## Calculated electron affinity, band gap and ionisation energy of films that contain carbon

For 6 films that contain carbon, the table gives electron affinity, band gap and ionisation energy as calculated with RPBE in GPAW. All structures had first been relaxed, using PBE.

```
crystal        crystal structure              film  electron affinity (eV)  band gap (eV)  ionisation energy (eV)
TiSiC2(11-20)               P3m1             4.9 Å                   3.656            0.4                     4.1
SiSnC2(11-20)             P6_3mc             6.7 Å                   4.167            0.6                     4.7
Si2GeC(11-20)               P3m1             3.5 Å                   4.036            0.6                     4.7
SiC(10-10)              wurtzite  13.4 Å, H-capped                   2.201            2.7                     4.9
SiCO4(110)                C222_1            13.5 Å                   4.929            3.1                     8.1
Li2CO3(001)                 C2/c             8.7 Å                   0.994            4.9                     5.9
```

Li2CO3(001) has the largest band gap, 4.9 eV, and TiSiC2(11-20) the smallest, 0.4 eV. A larger band gap tends to go with a higher ionisation energy. Exceptions exist. For Li2CO3(001), the band gap is 4.9 eV and the ionisation energy 5.9 eV, for SiCO4(110) they are 3.1 eV and 8.1 eV, so the band gap of Li2CO3(001) is larger while its ionisation energy is lower.